The maximum shift of a host atom, outward shift of the neighbours and defect formation energy of 12 chlorine vacancies in crystals that contain chlorine were calculated with MACE-MPA-0+D3(BJ), using MACE 0.3.16, and are collected in the table.

```
crystal     crystal structure                                                                               defect  max. shift of a host atom (Å)  mean outward shift of neighbours (Å)  defect formation energy (eV)
CaCl2                fluorite                                                         Cl vacancy, cell of 23 atoms                            0.2                                 0.105                          3.41
HfTiN2Cl2                Pmm2                                          Cl vacancy (next to 2 Ti), cell of 23 atoms                            0.2                                 0.134                          2.85
RbNiCl3              P6_3/mmc                                                         Cl vacancy, cell of 29 atoms                            0.1                                 0.137                          1.98
Li6MgCl8                Fm-3m                                           Cl vacancy (5-fold site), cell of 29 atoms                            0.2                                 0.179                          3.59
Cs2NaAlCl6              Fm-3m                                                         Cl vacancy, cell of 29 atoms                            0.2                                 0.186                          3.24
LiCl                rock salt                                                         Cl vacancy, cell of 31 atoms                            0.2                                 0.193                         −0.71
Nb2Br5Cl3                  Cm                                           Cl vacancy (site 2 of 3), cell of 29 atoms                            0.3                                 0.257                          2.63
CdCl2                    R-3m                                                         Cl vacancy, cell of 47 atoms                            0.3                                 0.260                          0.83
AlCl3                    C2/m  Cl vacancy (site 1 of 2), −1.5% biaxial strain in the (001) plane, cell of 31 atoms                            0.3                                 0.286                          0.28
HfTiCl8                    P2                                           Cl vacancy (site 4 of 4), cell of 29 atoms                            0.3                                 0.286                          2.71
KLaCl4                   R-3m                                           Cl vacancy (4-fold site), cell of 23 atoms                            0.4                                 0.290                          3.78
ScCl3                     R-3               Cl vacancy, +1.5% biaxial strain in the (0001) plane, cell of 31 atoms                            0.5                                 0.414                          3.33
```

The outward shift of the neighbours and the maximum shift of a host atom tend to rise together. The Cl vacancy in RbNiCl3 and the Cl vacancy in CaCl2 go against this: the Cl vacancy in RbNiCl3 has the larger outward shift of the neighbours (0.137 Å against 0.105 Å), yet its maximum shift of a host atom is smaller (0.1 Å against 0.2 Å). We treat the defects as neutral. Their energies refer to exchange of atoms with the pure elements.